### Values of volume per atom and formation energy for crystals of space group Immm

We calculated the volume per atom and formation energy of 9 crystals of space group Immm with optB88-vdW, using VASP 6.6.1, and collected the results in this table. Unlike the other columns, the mean atomic mass is simply worked out from each formula.

```
crystal    volume per atom (Å³)  mean atomic mass (u)  formation energy (eV/atom)
SiGe2SnO8                   9.9                    35                     −2.0487
NiPd2Si6                   15.6                    49                     −0.1436
Ge3SnO8                    10.4                    39                     −1.8257
NiRu2Si6                   14.5                    48                     −0.2519
GeSn3O8                    11.8                    46                     −1.8442
NiPt2Si6                   15.6                    69                     −0.2852
V2NiSi6                    14.5                    37                     −0.1315
Co2NiSi6                   13.0                    38                     −0.3595
NbMoB4                      9.1                    39                     −0.4692
```

The volume per atom and the formation energy mostly move together, so a larger volume per atom usually means a higher formation energy. GeSn3O8 doesn't follow this tendency: its volume per atom is larger than that of NbMoB4 (11.8 Å³ against 9.1 Å³), yet its formation energy is lower (−1.8442 eV/atom against −0.4692 eV/atom).